For 10 crystals that contain oxygen, the table gives the mean nearest-neighbour distance and band gap as calculated with BLYP+D3 in SIESTA 5.4.2. Unlike the other columns, the mean atomic mass follows directly from the formula.

| crystal | structure | mean nearest-neighbour distance (Å) | band gap (eV) | mean atomic mass (u) |
|---|---|---|---|---|
| Si2GeO6 | C2 | 1.663 | 4.273 | 25.0 |
| SiGeSnO6 | P1 | 1.740 | 2.450 | 35.0 |
| SiO2 | rutile | 1.786 | 4.871 | 20.0 |
| Al2GaInO6 | R3 | 1.939 | 2.821 | 33.5 |
| MgZn3O4 | Pmm2 | 2.002 | 1.429 | 35.6 |
| Mg2Zn3Cd2O7 | R3m | 2.027 | 0.230 | 41.5 |
| ZnCdO2 | Cmmm | 2.050 | 0.225 | 52.4 |
| CaZn2CdO4 | Amm2 | 2.057 | 0.976 | 43.4 |
| Mg3ZnO4 | Cmmm | 2.113 | 3.441 | 25.3 |
| Cs2Rb2Br2O | I4/mmm | 3.025 | 0.211 | 87.5 |

Of all entries, SiO2 has the largest band gap and Cs2Rb2Br2O the smallest band gap, with 4.871 eV and 0.211 eV. Where the band gap is larger, the mean atomic mass is mostly lower. Against this tendency, CaZn2CdO4 has a larger band gap than Mg2Zn3Cd2O7 (0.976 eV and 0.230 eV) and still a higher mean atomic mass (43.4 u and 41.5 u). For the 3 crystals that contain silicon, the mean band gap is 3.865 eV, compared with 1.333 eV for the rest.

BLYP+D3 usually gives band gaps smaller than those measured.